### Computed mean nearest-neighbour distance, layer spacing and minimum direct gap across sheets that contain tellurium

This table covers 7 sheets that contain tellurium. Their mean nearest-neighbour distance, layer spacing and minimum direct gap come from vdW-DF-cx calculations run in SIESTA.

\begin{tabular}{lrrrr}
\hline
crystal & form & mean nearest-neighbour distance (Å) & layer spacing (Å) & minimum direct gap (eV) \\
\hline
SnBiSbTe4 & 2 layers & 3.10 & 13.917 & 0.48 \\
GeBi2Te4 & 2 layers & 3.05 & 13.865 & 0.68 \\
Bi2TeSe2 & turned 180°, Se over Te & 2.97 & 9.931 & 0.82 \\
InTe & 2 layers & 2.83 & 8.796 & 1.05 \\
MoTe2 & 3 layers & 2.74 & 7.026 & 1.04 \\
MoTeSe & 3 layers & 2.62 & 6.767 & 1.24 \\
In4TeSeS2 & 2 layers & 2.61 & 8.488 & 1.16 \\
\hline
\end{tabular}

As the minimum direct gap increases, the mean nearest-neighbour distance mostly decreases. Compare InTe with MoTe2: the minimum direct gap is 1.05 eV against 1.04 eV, while the mean nearest-neighbour distance is 2.83 Å against 2.74 Å, so InTe has the larger mean nearest-neighbour distance despite the larger minimum direct gap. Of all entries, MoTeSe reaches the largest minimum direct gap (1.24 eV) and SnBiSbTe4 the smallest (0.48 eV). A mean minimum direct gap of 0.66 eV holds for the 3 crystals that contain bismuth. The remaining ones average 1.12 eV.